Band gap on the k-point mesh and net spin moment per atom of crystals that contain yttrium

I calculated the band gap on the k-point mesh and net spin moment per atom of 11 crystals that contain yttrium with r2SCAN, using VASP, and collect the results in the table below. I took the crystal structures from earlier relaxations performed with PBE+U. Zero stands for any gap under 0.1 eV. The mean atomic mass is given for reference and comes from the chemical formula, not from any calculation.

| crystal | structure | gap on the k-point mesh (eV) | net moment per atom (μB) | mean atomic mass (u) |
|---|---|---|---|---|
| SrYV2O6 | Pmn2_1 | 0.00 | 0.00 | 37.44 |
| Lu2YFe3O9 | Cmc2_1 | 0.79 | 0.00 | 50.02 |
| Cs3YV2O8 | P-3m1 | 3.50 | 0.00 | 51.25 |
| SrYFe2O5 | I4/mmm | 0.77 | 0.00 | 40.91 |
| YV4Ag3O12 | C2/m | 0.00 | 0.00 | 40.41 |
| BaYNiF7 | C2/c | 2.59 | 0.20 | 41.79 |
| LiYCr2O6 | Pmn2_1 | 0.13 | 0.40 | 29.58 |
| YMnF6 | P4_2/mcm | 1.04 | 0.50 | 32.23 |
| Y2Mn3Ag2O10 | I4/mmm | 0.00 | 0.53 | 42.26 |
| Y4Mn3ZnO12 | P-1 | 0.36 | 0.55 | 38.89 |
| YFeTeO6 | P-31c | 1.58 | 0.56 | 40.93 |

With mean atomic masses of 40.41 u and 40.93 u, YV4Ag3O12 and YFeTeO6 are almost alike in this respect. Their net spin moments per atom, however, are distinctly different: 0.00 μB and 0.56 μB. I see no systematic connection between the net spin moment per atom and the mean atomic mass in these data. The 3 crystals that contain manganese have a mean net spin moment per atom of 0.53 μB, compared with 0.15 μB for the remaining ones.